The following table contains calculated values of the net spin moment per atom and volume per atom for 10 crystals of space group Pmmm that contain oxygen. The calculations were carried out in VASP with PBE.

```
crystal     net moment per atom (μB)  volume per atom (Å³)
LiScCr2O4                      0.000                 10.63
VWMo2O8                        0.059                 10.93
IrRu2MoO8                      0.080                 10.95
Ti2VWO8                        0.166                 10.81
Ba2LaNi3O7                     0.183                 13.84
V3WO8                          0.349                 10.46
Cr3SiO8                        0.500                  9.27
Cr3GeO8                        0.500                  9.70
Cr3SnO8                        0.500                 10.46
SrCoSO                         0.541                 18.43
```

The values of the net spin moment per atom and of the volume per atom show no evident relation to each other in this table. The largest net spin moment per atom in the table is found for SrCoSO (0.541 μB), the smallest for LiScCr2O4 (0.000 μB).